# Calculated band gap and effective hole mass of crystals of space group P3m1

These are my TASK results from GPAW for 6 crystals of space group P3m1, listing the band gap and effective hole mass of each. Before these calculations, the geometries had already been relaxed with rev-vdW-DF2.

```
crystal,band gap (eV),hole mass (mₑ)
ZnPbNCl,2.795,1.4
MgPbSe2,1.608,1.0
CdPbSe2,1.688,0.9
HgPbSe2,1.089,0.7
ZnPbSe2,1.391,0.5
InGe2BiS5,1.253,0.4
```

In general, the effective hole mass and the band gap go up together here. Where the effective hole mass is larger, the band gap tends to be larger too. One case that doesn't fit is MgPbSe2 compared with CdPbSe2. The effective hole mass of MgPbSe2 is 1.0 mₑ and that of CdPbSe2 is 0.9 mₑ, but the band gap of MgPbSe2 (1.608 eV) is smaller than the 1.688 eV of CdPbSe2. Replacing one element by the next one down its group (ZnPbSe2 0.5 mₑ, CdPbSe2 0.9 mₑ, HgPbSe2 0.7 mₑ) doesn't shift the effective hole mass the same way every time.